For 16 films that contain copper, the table gives maximum atomic spin moment and density of states near the Fermi level. The values come from PBEsol calculations run in Quantum ESPRESSO.

| crystal | crystal structure | film | max. spin moment of an atom (μB) | DOS within 0.2 eV of the Fermi level (states/eV per atom) |
|---|---|---|---|---|
| Co3Cu2Si4(110) | – | 11 Å, Cu at the surface | 0.504 | 0.55 |
| MnCuAs(100) | P4/nmm | 5.3 Å | 3.251 | 0.65 |
| CoCu3(110) | P4/mmm | 7.0 Å | 1.847 | 0.73 |
| V4Al2Fe5Cu(101) | – | 11 Å, Cu at the surface | 0.972 | 0.76 |
| Fe2NiCu3(010) | – | 11 Å, Fe at the surface | 2.821 | 0.81 |
| CoCu2(001) | I4/mmm | 16.5 Å | 1.686 | 0.85 |
| FeCu(11-20) | R-3m | 6.2 Å | 2.830 | 0.87 |
| CoCu(11-20) | R-3m | 4.9 Å | 1.873 | 0.98 |
| Co3CuAg2(11-20) | – | 8 Å, Cu at the surface | 1.838 | 1.01 |
| AlCoCuIr(110) | – | 8 Å, Co at the surface | 1.853 | 1.02 |
| CoCuRu(001) | – | 11 Å, Ru at the surface | 0.165 | 1.04 |
| Co3CuPd(001) | – | 8 Å, Cu at the surface | 1.907 | 1.12 |
| Co2CuPt(110) | Pmmm | 6.3 Å | 1.902 | 1.14 |
| Ni2Cu(001) | – | 10 Å, Cu at the surface | 0.647 | 1.23 |
| CoNi2CuPt(001) | – | 12 Å, Pt at the surface | 1.753 | 1.32 |
| Co2NiCu(100) | I4/mmm | 6.9 Å | 1.901 | 1.33 |

Across these crystals, knowing the maximum atomic spin moment says little about the density of states near the Fermi level.